## Summary of distance to the site's neighbours and change in volume per atom for point defects in crystals that contain molybdenum

Calculations with PET-MAD-S 1.6 in UPET gave the distance to the site's neighbours and change in volume per atom listed here for 11 point defects in crystals that contain molybdenum.

```json
[
  {"crystal": "AlMo3C2N2", "crystal structure": "P-3m1", "defect": "12.5% O", "mean distance to neighbours (Å)": 2.18, "change in volume (%)": 0.107},
  {"crystal": "WMo3C4", "crystal structure": "P-6m2", "defect": "P-doped, cell of 24 atoms", "mean distance to neighbours (Å)": 2.30, "change in volume (%)": 3.021},
  {"crystal": "ZrAlMoN3", "crystal structure": "I4mm", "defect": "16.7% S", "mean distance to neighbours (Å)": 2.31, "change in volume (%)": 8.761},
  {"crystal": "TiMo3CN3", "crystal structure": "P3m1", "defect": "16.7% B", "mean distance to neighbours (Å)": 2.33, "change in volume (%)": 2.471},
  {"crystal": "TaWMoP3", "crystal structure": "Amm2", "defect": "16.7% C", "mean distance to neighbours (Å)": 2.37, "change in volume (%)": -4.449},
  {"crystal": "WMoSi3Ge", "crystal structure": "P4mm", "defect": "8.33% Zn, +2% biaxial strain in the (001) plane", "mean distance to neighbours (Å)": 2.67, "change in volume (%)": 0.427},
  {"crystal": "Mo3Si", "crystal structure": "Pm-3n", "defect": "As-doped, cell of 32 atoms", "mean distance to neighbours (Å)": 2.76, "change in volume (%)": 0.392},
  {"crystal": "Al5Mo3", "crystal structure": "Pmmm", "defect": "8.33% Nb", "mean distance to neighbours (Å)": 2.83, "change in volume (%)": 0.616},
  {"crystal": "TaV2MoSi4", "crystal structure": "Pmm2", "defect": "12.5% Zr", "mean distance to neighbours (Å)": 2.83, "change in volume (%)": 2.537},
  {"crystal": "TaMo5", "crystal structure": "Cmmm", "defect": "20% Pb", "mean distance to neighbours (Å)": 2.88, "change in volume (%)": 6.813},
  {"crystal": "NaMo3Se3", "crystal structure": "P6_3/m", "defect": "Li-doped, cell of 28 atoms", "mean distance to neighbours (Å)": 3.42, "change in volume (%)": -0.182}
]
```

For distance to the site's neighbours, the extremes were Li-doped NaMo3Se3 at 3.42 Å and AlMo3C2N2 with 12.5% O at 2.18 Å. The distance to the site's neighbours and the change in volume per atom did not appear to be related in any clear way here. A close match in distance to the site's neighbours between TiMo3CN3 with 16.7% B and TaWMoP3 with 16.7% C, 2.33 Å and 2.37 Å, did not carry over to the change in volume per atom, which was 2.471 % and -4.449 %.